### Transverse speed of sound, mean nearest-neighbour distance and estimated Vickers hardness in a set of crystals of four elements

All 6 crystals of four elements in the table were run with PET-OMAD-S in UPET, and the columns give transverse speed of sound, mean nearest-neighbour distance and estimated Vickers hardness.

```
crystal      structure  transverse speed of sound (km/s)  mean nearest-neighbour distance (Å)  estimated Vickers hardness (GPa)
AlGaPN            P3m1                               3.6                                 2.04                               7.3
AlGa2InP4        P-4m2                               3.1                                 2.39                               5.8
Ga3SbAsP          P3m1                               2.6                                 2.43                               5.2
Al3In2SbAs4         Cm                               2.5                                 2.51                               4.3
In5SbAsP3          R3m                               2.2                                 2.59                               3.8
Al2GaIn2Sb5         Cm                               2.1                                 2.69                               3.5
```

The ranking by mean nearest-neighbour distance is the exact reverse of the ranking by transverse speed of sound here. The largest mean nearest-neighbour distance in the table belongs to Al2GaIn2Sb5 at 2.69 Å, and the smallest to AlGaPN at 2.04 Å.